The calculated density of states near the Fermi level and maximum atomic spin moment of a set of crystals of three elements

Using WC in FLEUR MaX-R8.1, we calculated the density of states near the Fermi level and maximum atomic spin moment of 12 crystals of three elements, and the results are collected in the table below. Each structure had first been relaxed with PBEsol, a separate method from that used for the calculations themselves. The mean atomic mass is given by the formula of each crystal, not by the calculations.

| crystal | structure | mean atomic mass (u) | DOS within 0.2 eV of the Fermi level (states/eV per atom) | max. spin moment of an atom (μB) |
|---|---|---|---|---|
| RbSmTe2 | R-3m | 123 | 2.1 | 5.422 |
| Mn2Fe3Ni | P4/mmm | 56 | 1.5 | 2.072 |
| GaFe3N | Pm-3m | 50 | 1.1 | 1.431 |
| CuSnF6 | R-3 | 37 | 0.9 | 0.000 |
| V3Mn3Sn2 | Amm2 | 69 | 0.9 | 1.373 |
| EuZn2Sb2 | P-3m1 | 105 | 0.8 | 6.754 |
| LiFePt2 | P4/mmm | 113 | 0.8 | 3.145 |
| VNiAs2 | Pmn2_1 | 65 | 0.6 | 0.700 |
| FeMoB2 | Pmc2_1 | 43 | 0.6 | 1.356 |
| FeCoB2 | Pmc2_1 | 34 | 0.6 | 0.992 |
| TaCrC2 | R-3m | 64 | 0.6 | 1.601 |
| Mn2AlB2 | Cmmm | 32 | 0.5 | 0.361 |

As a loose trend, the mean atomic mass is higher in those crystals whose maximum atomic spin moment is larger. One pair that breaks the pattern is Mn2Fe3Ni and V3Mn3Sn2. Although Mn2Fe3Ni has a larger maximum atomic spin moment (2.072 μB, compared with 1.373 μB for V3Mn3Sn2), its mean atomic mass is lower (56 u, compared with 69 u). GaFe3N and VNiAs2 break the pattern too: GaFe3N has the larger maximum atomic spin moment (1.431 μB against 0.700 μB), yet its mean atomic mass, at 50 u, is lower than that of VNiAs2 (65 u).